**Crystals that contain oxygen: net spin moment per atom and band gap**

Here we look at 9 crystals that contain oxygen. Their net spin moment per atom and band gap were calculated with rev-vdW-DF2+U in VASP and are given in the table. Before these calculations, the structures were relaxed with a different method, PBE.

```
crystal             net moment per atom (μB)  band gap (eV)
Ni3SO6 (R3)                            0.600            1.7
Ba2TaFeO6 (P4/mmm)                     0.500            0.2
TaV3O8 (Cmmm)                          0.333            0.0
NbV3O8 (Cmmm)                          0.333            0.0
TiV3O8 (Cmmm)                          0.250            0.0
Sc2CrFeO6 (R3)                         0.200            2.0
Sc2FeNiO6 (R3)                         0.193            0.0
Sc2MnFeO6 (R3)                         0.100            0.0
Sc2FeCoO6 (R3)                         0.099            1.5
```

The band gap does not follow the net spin moment per atom in any obvious direction for this set. Among the crystals that contain scandium, 4 in all, the mean net spin moment per atom is 0.148 μB, while the remaining crystals average 0.403 μB.

Calculations of this kind do not show whether all of these crystals can actually be made, and some of them exist only on paper.